## Table of band gaps for crystals of three elements

The table below lists the band gaps of 18 crystals of three elements, calculated with B3LYP in PySCF 2.15.1. The geometries used here were obtained from an earlier relaxation with PBE+D3(BJ). The mean atomic mass column is taken from the formula rather than from the calculations.

```
crystal  structure  band gap (eV)  mean atomic mass (u)
Sn2Se3S       P3m1          1.601                    84
Hf2Se3S       P3m1          1.573                   104
Mo2TeS3       P3m1          1.095                    69
Cd2AsI        P3m1          0.857                   107
HfSeS         P2/m          1.706                    97
MoSeS        P-6m2          1.533                    69
AlInS3          Cm          2.333                    48
AgBiCl4       C2/m          2.850                    76
Al2TeSe        R3m          2.048                    65
AlAuCl4       C2/m          2.920                    61
InAuCl4       C2/m          2.193                    76
WMoTe4       P-6m2          1.490                   132
GePbAs2        R3m          0.532                   107
MoTeSe         R3m          1.465                   101
WMoS4        P-6m2          1.820                    68
SnSeS         P2/m          1.848                    77
AlB3N4        Pmm2          4.550                    14
WSeS         P-3m1          1.713                    98
```

Crystals with a larger band gap generally have a lower mean atomic mass, although the trend is not without exceptions. For WSeS and Mo2TeS3 the pattern is reversed: WSeS has the larger band gap (1.713 eV vs 1.095 eV) but the higher mean atomic mass (98 u vs 69 u). AlB3N4 tops the table for band gap with 4.550 eV, while GePbAs2 comes last with 0.532 eV. The mean band gap is 2.963 eV among the 4 crystals that contain aluminium and 1.591 eV among the rest.